## The work function and net spin moment per atom of films with (100) faces that contain oxygen

We collect here the work function and net spin moment per atom of 13 films with (100) faces that contain oxygen. PBEsol calculations in VASP 6.6.1 provide every value.

| crystal | crystal structure | film | work function (eV) | net moment per atom (μB) |
|---|---|---|---|---|
| Ba2Mn2Se2OF2(100) | I4/mmm | 6.4 Å | 2.90 | 0.92 |
| Cr2SO3(100) | – | 9 Å, S at the surface | 5.73 | 0.67 |
| CrO2(100) | P4_2/mnm | 8.8 Å | 6.01 | 0.67 |
| Sr2FeClO3(100) | P4/nmm | 9.7 Å | 3.36 | 0.62 |
| TaCrO4(100) | Cmmm | 9.7 Å | 4.84 | 0.49 |
| NbCrO4(100) | I-4m2 | 5.8 Å | 4.44 | 0.46 |
| CoSb2O6(100) | P4_2/mnm | 4.7 Å | 6.25 | 0.35 |
| TiCrO4(100) | Cmmm | 6.4 Å | 6.16 | 0.33 |
| VWO4(100) | Cmmm | 13.2 Å | 4.63 | 0.24 |
| Sr2HfRuO6(100) | I4/m | 8.4 Å | 4.31 | 0.20 |
| HfVO4(100) | P2_1 | 14.4 Å | 5.15 | 0.17 |
| Ru3W3S2O10(100) | – | 10 Å, S at the surface | 4.86 | 0.12 |
| Ca3V3Se2O7(100) | – | 8 Å, Se at the surface | 4.78 | 0.07 |

The work function varies from crystal to crystal without any evident link to the net spin moment per atom. Of the crystals in the table, 3 contain vanadium. Their mean net spin moment per atom is 0.16 μB, against 0.48 μB for the remainder.